Using the unnamed code, the band gap and elastic constant C11 of the 10 crystals of space group R-3 collected in this table were computed with PBE.

| crystal | band gap (eV) | C11 (GPa) |
|---|---|---|
| TlSbO3 | 2.55 | 111.69 |
| MgCuO3 | 0.00 | 247.40 |
| MgSiO3 | 5.81 | 416.64 |
| PdPtF6 | 0.00 | 31.96 |
| Li2TaSbO6 | 2.94 | 271.08 |
| Li2TaAsO6 | 2.65 | 297.56 |
| Al3GaO6 | 4.52 | 405.40 |
| HfNiO3 | 1.35 | 272.43 |
| MgTiO3 | 3.59 | 311.52 |
| Lu4Ti3O12 | 2.70 | 340.43 |

Of all entries, PdPtF6 has the lowest elastic constant C11 at 31.96 GPa, whereas MgSiO3 reaches 416.64 GPa, the highest elastic constant C11 listed. Crystals with a larger band gap tend to have a higher elastic constant C11 as well. One deviation concerns Li2TaSbO6 and Li2TaAsO6, where the band gap is larger for Li2TaSbO6 (2.94 eV, compared with 2.65 eV for Li2TaAsO6) but the elastic constant C11 of Li2TaSbO6 (271.08 GPa) is lower than that of Li2TaAsO6 (297.56 GPa). Band gaps calculated with PBE are usually smaller than measured ones.